**A survey of crystals of space group F-43m that contain oxygen by calculated band gap and lattice parameter a**

The table below collects the calculated band gap and lattice parameter a of 8 crystals of space group F-43m that contain oxygen, obtained with AM05 in VASP 6.6.1. Mean atomic masses are taken from the formula rather than from the calculations.

| crystal | mean atomic mass (u) | band gap (eV) | a (Å) |
|---|---|---|---|
| BaNaHfBiO6 | 64.38 | 1.44 | 8.2810 |
| BaNaSnBiO6 | 58.40 | 0.00 | 8.2941 |
| BaNaZrBiO6 | 55.65 | 1.40 | 8.3212 |
| BaNaTiBiO6 | 51.32 | 0.75 | 8.0975 |
| HfSiO4 | 45.10 | 5.09 | 8.1991 |
| CsLiCrO4 | 36.55 | 2.77 | 8.2069 |
| ZrSiO4 | 30.55 | 5.20 | 8.2541 |
| TiSiO4 | 23.32 | 4.05 | 7.9128 |

Of the crystals listed, BaNaZrBiO6 has the largest lattice parameter a, 8.3212 Å, and TiSiO4 the smallest, 7.9128 Å. A higher mean atomic mass is, for the most part, accompanied by a larger lattice parameter a. One exception is BaNaTiBiO6: its mean atomic mass is higher than that of ZrSiO4 (51.32 u against 30.55 u), yet its lattice parameter a, 8.0975 Å, is smaller than that of ZrSiO4, 8.2541 Å. A further exception is found for BaNaHfBiO6 and BaNaZrBiO6. BaNaHfBiO6 has the higher mean atomic mass (64.38 u against 55.65 u), yet its lattice parameter a of 8.2810 Å is smaller than the 8.3212 Å of BaNaZrBiO6.